Change in volume per atom and distance to the site's neighbours in point defects in crystals that contain sulfur

The change in volume per atom and distance to the site's neighbours of 10 point defects in crystals that contain sulfur were calculated with r2SCAN+D3(BJ), using VASP, and are collected in the table.

| crystal | crystal structure | defect | change in volume (%) | mean distance to neighbours (Å) |
|---|---|---|---|---|
| SnSeS | P2_1/m | I-doped, cell of 24 atoms | 3.734 | 3.0442 |
| Bi2S3 | R-3m | 16.7% Sb | 2.930 | 2.9901 |
| TiSeS | P-3m1 | Br-doped, cell of 24 atoms | 1.972 | 2.6617 |
| HfS3 | P2_1/m | I-doped, cell of 32 atoms | 1.304 | 2.8799 |
| ReWMo2S8 | Pmm2 | Sc-doped, cell of 24 atoms | 1.020 | 2.4714 |
| WMo3Se2S6 | Pmm2 | Br-doped, cell of 24 atoms | 0.143 | 2.6243 |
| Hf2TeSe2S | P3m1 | 25% Cl | −0.181 | 2.6941 |
| WMoSe2S2 | P-3m1 | Fe-doped, cell of 36 atoms | −0.247 | 2.4558 |
| W4TeSe6S | P3m1 | Br-doped, cell of 48 atoms | −0.451 | 2.6429 |
| TaS2 | R3m | N-doped, cell of 24 atoms | −0.659 | 2.0085 |

Across the table, distance to the site's neighbours and change in volume per atom tend to increase together: crystals with a larger distance to the site's neighbours mostly have a larger change in volume per atom. The tendency does not hold for Hf2TeSe2S with 25% Cl relative to Sc-doped ReWMo2S8: with 2.6941 Å against 2.4714 Å, Hf2TeSe2S with 25% Cl has the larger distance to the site's neighbours, but its change in volume per atom of −0.181 % is smaller than that of Sc-doped ReWMo2S8, 1.020 %.